The following table gives the bulk modulus and density for 7 crystals of space group Pmmm that contain copper. The values are results of PBEsol calculations run in VASP.

| crystal | bulk modulus (GPa) | density (g/cm³) |
|---|---|---|
| AlNiCuIr | 219 | 11.6 |
| TiTaCu2 | 166 | 10.5 |
| AlCuRh | 139 | 6.8 |
| AlNiCu | 129 | 5.9 |
| Al4NiCu3 | 142 | 5.9 |
| Ti2AlCu | 128 | 5.3 |
| Al5Cu | 94 | 3.6 |

In general, the density is higher where the bulk modulus is higher. Against this tendency, Al4NiCu3 has a higher bulk modulus than AlCuRh (142 GPa and 139 GPa) but a lower density (5.9 g/cm³ and 6.8 g/cm³).